### Calculated density, lattice parameter a and net spin moment per atom of crystals of space group P3m1 that contain oxygen

Here 11 crystals of space group P3m1 that contain oxygen are compared by their density, lattice parameter a and net spin moment per atom, each value calculated with r2SCAN as implemented in VASP.

```
crystal    density (g/cm³)  a (Å)  net moment per atom (μB)
LaGdO3                 7.5  3.833                     1.400
YScTi2O6               4.8  3.406                     0.200
Zn2CdCuO4              6.0  3.266                     0.125
GdInO3                 8.0  3.603                     1.400
LaTiO3                 5.9  3.643                     0.200
CdCo7O8                5.5  3.271                     1.313
GdLuO3                 9.4  3.657                     1.400
Zn5CuO6                5.7  3.222                     0.083
MgMnO2                 3.7  3.321                     1.250
MgCd2CoO4              5.5  3.409                     0.378
MgCd2NiO4              5.6  3.421                     0.257
```

The 3 crystals that contain gadolinium have a mean net spin moment per atom of 1.400 μB. The others average 0.476 μB. If the rows are compared pairwise, the one with the larger net spin moment per atom usually also has the larger lattice parameter a. CdCo7O8 runs against this trend. Its net spin moment per atom is larger than that of LaTiO3 (1.313 μB against 0.200 μB), yet its lattice parameter a is smaller (3.271 Å against 3.643 Å).